For 12 crystals that contain cobalt, the Fermi velocity, formation energy and mean nearest-neighbour distance were computed at the PBE level with SIESTA. The values are given in the table.

| crystal | mean Fermi velocity (×10⁵ m/s) | formation energy (eV/atom) | mean nearest-neighbour distance (Å) |
|---|---|---|---|
| YCoC2 (Amm2) | 2.23 | -0.396 | 1.845 |
| CoCu3 (R-3m) | 4.42 | 0.079 | 2.530 |
| ZnCoO2 (P3m1) | 1.01 | -1.068 | 1.986 |
| Co2NiIr (P4/mmm) | 2.50 | 0.074 | 2.516 |
| CoRu (CsCl type) | 3.12 | 0.341 | 2.537 |
| CoNiCu2 (Pmm2) | 2.53 | 0.113 | 2.488 |
| CoAuSe2 (R3m) | 3.38 | 0.244 | 2.318 |
| CdCoB2 (Amm2) | 2.86 | 0.291 | 2.036 |
| CoRu (Cmmm) | 3.32 | 0.379 | 2.548 |
| CoAg3 (R-3m) | 4.27 | 0.268 | 2.773 |
| Al2FeCo (Heusler) | 3.03 | -0.434 | 2.479 |
| CoAuB2 (Amm2) | 2.71 | 0.319 | 1.928 |

The extremes of the Fermi velocity were 4.42 ×10⁵ m/s for CoCu3 and 1.01 ×10⁵ m/s for ZnCoO2. In general, a larger mean nearest-neighbour distance went together with a higher Fermi velocity, although not in every case. The tendency did not hold for Co2NiIr compared with CoAuSe2: with a larger mean nearest-neighbour distance (2.516 Å against 2.318 Å), Co2NiIr had a lower Fermi velocity, 2.50 ×10⁵ m/s against 3.38 ×10⁵ m/s. Despite a similar mean nearest-neighbour distance, 2.530 Å for CoCu3 and 2.516 Å for Co2NiIr, their Fermi velocity differed markedly, at 4.42 ×10⁵ m/s and 2.50 ×10⁵ m/s.